Here are calculated values for 13 crystals of space group P3m1, covering volume per atom, formation energy and density, obtained with PBEsol using VASP 6.6.1. The mean atomic mass does not depend on the calculations at all, as it is fixed by the formula.

```
crystal      volume per atom (Å³)  formation energy (eV/atom)  mean atomic mass (u)  density (g/cm³)
Pb3C5                        14.9                        1.44                  85.2            9.468
Ge3Sn2C3                     15.9                        0.74                  61.4            6.425
MnCdSn2P2N2                  17.8                        0.21                  61.8            5.779
Ni2AgIr3                     13.5                        0.19                 133.7           16.462
Ga2SbAsN2                    17.1                        0.17                  60.7            5.890
Ge3TeSeS                     22.3                       -0.18                  76.1            5.654
AlBP2                        15.8                       -0.20                  24.9            2.623
Al6CoCu2Ag                   14.9                       -0.26                  45.6            5.095
Cd2AsCl                      28.7                       -0.32                  83.8            4.840
Zn3HgTe2SeS                  25.8                       -0.39                  95.4            6.130
Zn3Hg3Se5S                   25.0                       -0.40                 102.1            6.770
TiCrN                        10.6                       -1.01                  38.0            5.949
AlB2N3                        7.4                       -1.09                  15.1            3.401
```

There is a general tendency for the density to be higher where the mean atomic mass is higher, with some exceptions. The trend breaks for Cd2AsCl relative to TiCrN, where a higher mean atomic mass (83.8 u rather than 38.0 u) comes with a density that is lower, namely 4.840 g/cm³ rather than 5.949 g/cm³. The reason Cd2AsCl ends up less dense than TiCrN despite its heavier atoms is that each atom occupies more space, 28.7 Å³ compared with 10.6 Å³. Density is the mean atomic mass over the volume per atom, so the extra volume outweighs the extra mass. Ni2AgIr3 has the highest density in the table at 16.462 g/cm³, while AlBP2 has the lowest at 2.623 g/cm³.